Crystals that contain oxygen and their computed effective electron mass and band gap

I calculated the effective electron mass and band gap of 19 crystals that contain oxygen with r2SCAN, using GPAW 26.7.0, and put the results in the table below. The mean atomic mass column comes straight from the chemical formula, not from the calculations.

| crystal | structure | electron mass (mₑ) | mean atomic mass (u) | band gap (eV) |
|---|---|---|---|---|
| LaTiAlPbO6 | F-43m | 1.521 | 52 | 2.9 |
| Li2CO3 | C2/m | 2.061 | 12 | 5.3 |
| Si2GeSnO8 | Cmm2 | 0.336 | 31 | 3.4 |
| Al3InO6 | Cm | 0.351 | 29 | 4.0 |
| ZrHfPb2O6 | I4mm | 0.327 | 78 | 2.6 |
| LaAl2BiO6 | I-42m | 0.309 | 50 | 3.0 |
| ZrAl2O5 | Cmcm | 1.477 | 28 | 5.3 |
| Si3CO8 | Fmm2 | 0.634 | 19 | 6.0 |
| Ba2TiSnO6 | Pmm2 | 0.393 | 54 | 2.7 |
| TiSiO4 | P-3m1 | 1.281 | 23 | 3.8 |
| Na2HgO2 | I4/mmm | 0.659 | 56 | 2.1 |
| MgAlInO4 | R3m | 0.332 | 33 | 3.3 |
| Ba3ZrTi2O9 | Cmm2 | 0.689 | 50 | 2.6 |
| Ba2TaBiO6 | Fm-3m | 0.791 | 76 | 3.0 |
| NaPb2BiO6 | P4mm | 0.298 | 74 | 0.6 |
| Lu3Al4InO12 | R3 | 0.487 | 47 | 3.9 |
| Ca2OF2 | Cmmm | 0.635 | 27 | 3.4 |
| MgZn3Cd4O8 | Pm | 0.147 | 50 | 0.7 |
| SrBiO3 | P2_1/c | 0.367 | 69 | 0.7 |

Si3CO8 has the largest band gap in the table at 6.0 eV, and NaPb2BiO6 has the smallest band gap at 0.6 eV. The band gap and the mean atomic mass run against each other fairly well: a larger band gap mostly means a lower mean atomic mass, with some exceptions.

It doesn't hold for every pair. For Ba2TaBiO6 I get a band gap of 3.0 eV and a mean atomic mass of 76 u, for MgZn3Cd4O8 a band gap of 0.7 eV and a mean atomic mass of 50 u, so Ba2TaBiO6 has the larger band gap but its mean atomic mass is higher. Taking only the 4 crystals that contain bismuth, the average band gap is 1.8 eV. The remaining crystals average 3.5 eV.